For 15 crystals of three elements we compute the densities of states near the Fermi level with LDA in Quantum ESPRESSO. The table gives the values. The structures come from a prior relaxation with PBE+D3(BJ). We take the mean atomic mass directly from the formula, not from the calculations.

```
crystal  structure  mean atomic mass (u)  DOS within 0.2 eV of the Fermi level (states/eV per atom)
VClO          Pmmn                  34.1                                                      0.894
ReTeS          R3m                 115.3                                                      0.804
ZrReSe4      P-6m2                  98.9                                                      0.616
TiVS4        P-3m1                  37.8                                                      0.591
NbWSe4       P-6m2                  98.8                                                      0.469
TaSbCl        P3m1                 112.7                                                      0.436
SnTeS        P-3m1                  92.8                                                      0.416
ZnGeN2       P-6m2                  41.5                                                      0.388
MoSnSe4      P-6m2                  88.4                                                      0.322
B2SbN         Cmm2                  39.3                                                      0.235
AuSbS2        P4mm                  95.7                                                      0.231
HfTiSe4      P-3m1                  90.4                                                      0.220
HfWSe4       P-6m2                 113.0                                                      0.180
HfSiTe      P4/nmm                 111.4                                                      0.174
BeSiN2       P-6m2                  16.3                                                      0.104
```

The largest value of the density of states near the Fermi level belongs to VClO (0.894 states/eV per atom) and the smallest to BeSiN2 (0.104 states/eV per atom). In this table the density of states near the Fermi level and the mean atomic mass show no clear relation. Grouping the 3 crystals that contain hafnium gives a mean density of states near the Fermi level of 0.191 states/eV per atom. Outside this group the mean is 0.459 states/eV per atom.